Table of electron affinity and band gap for films that contain selenium

This entry recorded the electron affinity and band gap of 14 films that contain selenium. All values were calculated at the LDA level with VASP. The geometries used here came from an earlier relaxation with PBEsol.

| crystal | crystal structure | film | electron affinity (eV) | band gap (eV) |
|---|---|---|---|---|
| GeSe2(110) | I-42d | 14.3 Å | 4.947 | 1.3 |
| ZnBe2CdTe3Se(010) | Cm | 10.3 Å | 3.799 | 1.9 |
| ZrSeO(001) | P2_13 | 11.6 Å | 3.370 | 1.4 |
| ScBSe3(100) | I-4m2 | 3.6 Å | 4.881 | 0.4 |
| Hg2TeSe(110) | Pmc2_1 | 11.6 Å | 4.971 | 0.3 |
| Ge2SnSe3(010) | Cm | 8.0 Å | 4.257 | 0.7 |
| RbLiSe(100) | P4/nmm | 20.5 Å | 2.154 | 2.0 |
| CdSe(10-10) | wurtzite | 14.9 Å | 4.947 | 0.9 |
| MgZnSe2(11-20) | P3m1 | 4.1 Å | 3.630 | 2.8 |
| Zn3CdHgSe5(100) | Imm2 | 8.2 Å | 4.541 | 1.1 |
| CdSnTeSe(11-20) | R3m | 4.3 Å | 3.918 | 1.3 |
| Hg6Te5Se(010) | Cm | 13.7 Å | 4.875 | 0.2 |
| CdHgTeSe(11-20) | P3m1 | 8.9 Å | 4.685 | 0.9 |
| GeSnSeS(11-20) | R3m | 6.0 Å | 4.291 | 0.4 |

- The table showed a tendency for crystals of larger electron affinity to have a smaller band gap.
- An exception was GeSe2(110): its electron affinity of 4.947 eV was larger than the 4.291 eV of GeSnSeS(11-20), yet its band gap, 1.3 eV, was larger than that of GeSnSeS(11-20), 0.4 eV.
- With an electron affinity of 4.947 eV, GeSe2(110) was close to Hg6Te5Se(010) (4.875 eV), but its band gap of 1.3 eV differed clearly from the 0.2 eV of Hg6Te5Se(010).